**Computed mean nearest-neighbour distance and maximum zone-centre phonon frequency without LO shift for crystals with the rock-salt structure**

Listed below are the mean nearest-neighbour distance and maximum zone-centre phonon frequency without LO shift of 12 crystals with the rock-salt structure. All values are calculated, with r2SCAN as the method and VASP as the program.

| crystal | mean nearest-neighbour distance (Å) | max. phonon at Γ, no LO shift (cm⁻¹) |
|---|---|---|
| CdTe | 3.04 | 70.75 |
| CsBr | 3.66 | 74.60 |
| SrTe | 3.36 | 116.83 |
| LuBi | 3.10 | 117.85 |
| LuTe | 3.01 | 144.84 |
| ThSe | 2.97 | 185.34 |
| ErS | 2.76 | 263.56 |
| MnO | 2.23 | 266.22 |
| TaN | 2.20 | 376.15 |
| ZrN | 2.29 | 488.67 |
| TiN | 2.12 | 525.04 |
| LiH | 2.00 | 615.98 |

The table shows a tendency for the maximum zone-centre phonon frequency without LO shift to decrease as the mean nearest-neighbour distance increases, though not without exceptions. SrTe and CdTe form an exception: the larger mean nearest-neighbour distance belongs to SrTe (3.36 Å, compared with 3.04 Å), whereas its maximum zone-centre phonon frequency without LO shift (116.83 cm⁻¹) is higher than that of CdTe (70.75 cm⁻¹). The values of mean nearest-neighbour distance are bounded by those of CsBr and LiH, at 3.66 Å and 2.00 Å respectively.